Crystals that contain tungsten and their calculated effective electron mass and minimum direct gap

The table below gives effective electron mass and minimum direct gap for 19 crystals that contain tungsten. All values were obtained from GLLB-SC calculations carried out in GPAW. The crystal structures had been relaxed with PBE+D3(BJ) before these calculations. Calculations of this kind do not show whether all of these crystals can be made, and some of them exist only on paper.

| crystal | structure | electron mass (mₑ) | minimum direct gap (eV) |
|---|---|---|---|
| WS2 | R3m | 0.543 | 2.27 |
| WSeS | P6_3mc | 0.486 | 2.05 |
| WSe2 | P6_3/mmc | 0.463 | 1.92 |
| WMoS4 | P-6m2 | 0.572 | 1.85 |
| WMoSe3S | P3m1 | 0.511 | 1.81 |
| W2SeS3 | P3m1 | 0.513 | 1.78 |
| W2Mo2SeS7 | Pm | 0.648 | 1.72 |
| W2Mo2Se3S5 | Pm | 0.653 | 1.64 |
| WMo3Se5S3 | P3m1 | 0.660 | 1.60 |
| W2Mo2TeSe7 | P3m1 | 0.534 | 1.58 |
| WMoTeS3 | Pmn2_1 | 0.621 | 1.58 |
| W4Se3S5 | P3m1 | 0.562 | 1.50 |
| W3MoTe2Se6 | P3m1 | 0.553 | 1.39 |
| WMoTe4 | P-6m2 | 0.421 | 1.25 |
| W3MoTe4Se4 | Pmm2 | 0.610 | 1.23 |
| W4Te3Se5 | P3m1 | 0.497 | 1.17 |
| WTeSe | P-6m2 | 0.450 | 0.96 |
| WMoSe2S2 | P-6m2 | 0.614 | 0.87 |
| WSeS | P-6m2 | 0.429 | 0.49 |

The data give no clear sign that the effective electron mass depends on the minimum direct gap. A mean effective electron mass of 0.582 mₑ is found for the 11 crystals that contain molybdenum, compared with 0.493 mₑ for the rest.

The minimum direct gap hardly distinguishes WMoTe4 from W3MoTe4Se4, with 1.25 eV and 1.23 eV. Their effective electron masses, however, are 0.421 mₑ and 0.610 mₑ. Among these crystals, WMo3Se5S3 has the largest effective electron mass, 0.660 mₑ, and WMoTe4 the smallest, 0.421 mₑ.